This entry collects calculated values of the maximum gap near the Fermi level, substitution energy and change in volume per atom for 17 phosphorus-doped crystals. All calculations were carried out in VASP at the r2SCAN level.

| crystal | crystal structure | defect | max. gap near the Fermi level (eV) | substitution energy (eV) | change in volume (%) |
|---|---|---|---|---|---|
| BN | zinc blende | P-doped, cell of 54 atoms | 4.106 | 7.11 | 3.475 |
| SiCO4 | I4_1md | P-doped, cell of 24 atoms | 1.719 | 6.96 | 3.620 |
| Zn2Cd4Se3S3 | P3m1 | P-doped, cell of 36 atoms | 1.124 | 2.56 | -0.075 |
| Cd3Se2S | R3 | P-doped, cell of 24 atoms | 1.107 | 2.47 | -0.024 |
| AlGa5N6 | R3 | P-doped, cell of 48 atoms | 2.393 | 2.46 | 2.625 |
| Cd2TeSe | R3m | P-doped, cell of 28 atoms | 0.808 | 2.06 | -1.138 |
| GeC | P3m1 | P-doped, cell of 30 atoms | 1.918 | 1.97 | 3.870 |
| ScInSe2 | R3m | P-doped, cell of 28 atoms | 0.203 | 1.60 | -0.186 |
| CaC2 | C2/c | P-doped, cell of 24 atoms | 1.725 | 1.24 | 1.589 |
| TiSiC2 | R3m | P-doped, cell of 28 atoms | 1.201 | 1.16 | 3.576 |
| CoSbS | P2_13 | P-doped, cell of 24 atoms | 0.531 | 1.01 | -0.232 |
| SiGe9 | I-4m2 | P-doped, cell of 30 atoms | 0.505 | 0.75 | 0.040 |
| GeSnTeS | R3m | P-doped, cell of 28 atoms | 0.305 | 0.73 | -2.095 |
| Si5Ge9 | R3m | P-doped, cell of 42 atoms | 0.363 | 0.69 | -0.315 |
| Si3Ge2 | Cm | P-doped, cell of 30 atoms | 0.661 | 0.51 | -0.608 |
| Al2GaSb3 | P3m1 | P-doped, cell of 24 atoms | 0.521 | -0.18 | -2.743 |
| BAs | zinc blende | P-doped, cell of 54 atoms | 1.369 | -0.67 | -0.594 |

With 3.870 %, P-doped GeC shows the largest change in volume per atom of the set, while P-doped Al2GaSb3, with -2.743 %, shows the smallest. For most pairs of crystals in the table, the one with the larger change in volume per atom also has the larger maximum gap near the Fermi level. An exception is P-doped SiGe9 compared with P-doped BAs: its change in volume per atom is larger, 0.040 % against -0.594 %, yet its maximum gap near the Fermi level, 0.505 eV, is smaller than the 1.369 eV of P-doped BAs. All defects considered here are neutral. Their energies are given for exchange of atoms with the pure elements.